For this report, the formation energy, volume per atom and band gap on the k-point mesh of 9 crystals of space group C2/m were calculated with PBE+U using VASP, and the results are collected in the following table. Zero stands for any gap under 0.1 eV.

| crystal | formation energy (eV/atom) | volume per atom (Å³) | gap on the k-point mesh (eV) |
|---|---|---|---|
| K2Ta4Ni2O13 | −2.82 | 14.05 | 3.06 |
| Ti2Fe2O7 | −2.64 | 12.64 | 2.61 |
| Na3Ni2SbO6 | −1.80 | 11.23 | 2.36 |
| Sr2CoSbO6 | −2.38 | 12.79 | 1.19 |
| Y5V2O12 | −3.54 | 12.98 | 0.73 |
| MnCo2MoO8 | −1.55 | 12.32 | 0.15 |
| Cs2CrAg2O4 | −1.12 | 19.80 | 0.00 |
| Gd2CoSi2 | −0.71 | 19.48 | 0.00 |
| Cr4Sb2O11 | −1.84 | 11.77 | 0.00 |

For these crystals, the band gap on the k-point mesh and the volume per atom vary without any clear connection to each other. Taking only the 3 crystals that contain antimony, the mean volume per atom is 11.93 Å³, while for the remaining crystals it is 15.21 Å³. Of all the crystals in the table, Cs2CrAg2O4 has the largest volume per atom at 19.80 Å³, while Na3Ni2SbO6 has the smallest volume per atom at 11.23 Å³.